# Maximum zone-centre phonon frequency without LO shift, mean nearest-neighbour distance, density and minimum optical phonon frequency for a set of crystals that contain gold

This table gathers calculated values of maximum zone-centre phonon frequency without LO shift, mean nearest-neighbour distance, density and minimum optical phonon frequency for 8 crystals that contain gold. The calculations used PET-OMat-S and were run in UPET.

| crystal | max. phonon at Γ, no LO shift (cm⁻¹) | mean nearest-neighbour distance (Å) | density (g/cm³) | min. optical phonon at Γ (cm⁻¹) |
|---|---|---|---|---|
| Ag5AuCl6 (R3) | 242 | 2.55 | 4.82 | −46 |
| FeCuAuPt (Pmm2) | 217 | 2.67 | 14.65 | 75 |
| Cu3AuSn4 (C2/m) | 211 | 2.64 | 8.68 | 51 |
| ScZnAu (Cmcm) | 204 | 2.77 | 9.20 | 58 |
| Au3Pd2 (C2/m) | 167 | 2.84 | 15.87 | 72 |
| InCu2AuSn2 (I4mm) | 166 | 2.75 | 9.33 | −27 |
| AgAuSn6Bi2 (P2) | 138 | 2.92 | 8.68 | 23 |
| AuPb (NiAs type) | 102 | 2.98 | 12.62 | 32 |

The density and the minimum optical phonon frequency broadly rise together: where the density is higher, the minimum optical phonon frequency is mostly higher. InCu2AuSn2 and Cu3AuSn4 go against this trend: InCu2AuSn2 has the higher density of the two (9.33 g/cm³ against 8.68 g/cm³), yet its minimum optical phonon frequency is lower (−27 cm⁻¹ against 51 cm⁻¹). ScZnAu and InCu2AuSn2 are close in density (9.20 g/cm³, 9.33 g/cm³) yet far apart in minimum optical phonon frequency (58 cm⁻¹, −27 cm⁻¹). At the two ends of the minimum optical phonon frequency range sit FeCuAuPt, with 75 cm⁻¹, and Ag5AuCl6, with −46 cm⁻¹. The phonon frequencies are listed below, with imaginary frequencies given as negative values. Any such value shows that the structure is not stable in this form.